Calculated work function and maximum atomic spin moment for 7 films with (100) faces that contain oxygen are given in the table. The calculations used r2SCAN as implemented in the unnamed plane-wave code. The geometries used here come from an earlier relaxation with PBE.

| crystal | crystal structure | film | work function (eV) | max. spin moment of an atom (μB) |
|---|---|---|---|---|
| V2SO3(100) | – | 9 Å, S at the surface | 6.230 | 1.17 |
| VTeO(100) | Cmmm | 12.8 Å | 5.204 | 1.64 |
| VO2(100) | C2/m | 11.5 Å | 4.917 | 1.15 |
| TiNbO4(100) | I-4m2 | 5.9 Å | 3.711 | 0.21 |
| V2SeO3(100) | – | 9 Å, Se at the surface | 5.480 | 1.21 |
| TiVO4(100) | Pmn2_1 | 8.7 Å | 4.680 | 0.92 |
| LiLaVO4(100) | P4/nmm | 7.6 Å | 3.249 | 0.78 |

TiNbO4(100) shows the smallest maximum atomic spin moment (0.21 μB), and VTeO(100) the largest (1.64 μB). The maximum atomic spin moment and the work function broadly rise together. Crystals with a larger maximum atomic spin moment mostly also have a larger work function. Compare VTeO(100) with V2SO3(100). The maximum atomic spin moment is 1.64 μB for VTeO(100) and 1.17 μB for V2SO3(100), so it is larger for VTeO(100), yet the work function of VTeO(100), 5.204 eV, is smaller than the 6.230 eV of V2SO3(100). With maximum atomic spin moments of 1.17 μB and 1.15 μB, V2SO3(100) and VO2(100) hardly differ in this respect, whereas their work functions of 6.230 eV and 4.917 eV do.